Crystals of four elements: maximum atomic spin moments

Below are maximum atomic spin moments for 16 crystals of four elements, as obtained from calculations with revPBE in SIESTA 5.4.2. The geometries were taken from a previous relaxation with PBEsol. The column for mean atomic mass is computed from the formula alone.

| crystal | structure | mean atomic mass (u) | max. spin moment of an atom (μB) |
|---|---|---|---|
| K2AgMoBr6 | Fm-3m | 76 | 2.6 |
| Cs6ZnCoCl10 | I-42m | 71 | 2.4 |
| CoCuW8Si2 | P422 | 137 | 0.4 |
| Fe2Co2NiPt | Amm2 | 81 | 2.8 |
| Mn2CoNiP2 | P2_1/m | 48 | 2.5 |
| Ba2LuRuO6 | Fm-3m | 65 | 1.8 |
| Hf2TiWO8 | Pm | 60 | 0.4 |
| AlFe3Co2Ni2 | I4mm | 54 | 2.9 |
| Ba2Mn3As2O2 | I-4m2 | 69 | 4.1 |
| Ba3Sr3Mn2N6 | P-6 | 62 | 1.2 |
| NbV2IrO8 | Cmmm | 43 | 0.8 |
| TiNbV2O8 | Cmmm | 31 | 1.3 |
| Ba2YRuO6 | Fm-3m | 56 | 1.8 |
| La2MoN2O2 | P-6m2 | 62 | 1.0 |
| Zr3Co3SiGe2 | P-6 | 69 | 0.2 |
| HfRuSn2O6 | P4/mmm | 61 | 0.9 |

The maximum atomic spin moment ranges from 0.2 μB for Zr3Co3SiGe2 to 4.1 μB for Ba2Mn3As2O2. Sorting the entries by mean atomic mass does not produce any clear trend in maximum atomic spin moment. Mean maximum atomic spin moment: 2.7 μB for the 3 crystals that contain nickel, 1.5 μB for the remaining ones.